# Calculated maximum zone-centre phonon frequency without LO shift and volume per atom for crystals of space group Imm2

The table below lists 9 crystals of space group Imm2 with their maximum zone-centre phonon frequency without LO shift and volume per atom. All of these values come from MACE-MPA-0 calculations run in MACE 0.3.16.

| crystal | max. phonon at Γ, no LO shift (cm⁻¹) | volume per atom (Å³) |
|---|---|---|
| CaRu2PbO6 | 532 | 12.345 |
| Mg2BeO3 | 702 | 10.373 |
| Hf2Ti3C2N3 | 615 | 10.741 |
| SbAsTe2Se | 152 | 28.075 |
| Zn4SnO5 | 474 | 13.643 |
| AlGaInP3 | 411 | 22.654 |
| MgCd4Te5 | 225 | 36.391 |
| GaIn2As2P | 309 | 26.532 |
| Zn2HgSe2S | 256 | 24.720 |

As a rough pattern, crystals with a higher maximum zone-centre phonon frequency without LO shift tend to have a smaller volume per atom, though not every pair follows it. Not every pair fits. For MgCd4Te5 the maximum zone-centre phonon frequency without LO shift is 225 cm⁻¹ and for SbAsTe2Se it is 152 cm⁻¹, so MgCd4Te5 is ahead there. Its volume per atom, however, is larger: 36.391 Å³ for MgCd4Te5, 28.075 Å³ for SbAsTe2Se. If we split the table, the 3 crystals that contain oxygen average 569 cm⁻¹ in maximum zone-centre phonon frequency without LO shift, and the others average 328 cm⁻¹. If you scan the maximum zone-centre phonon frequency without LO shift column, the top value belongs to Mg2BeO3 with 702 cm⁻¹ and the bottom value to SbAsTe2Se with 152 cm⁻¹.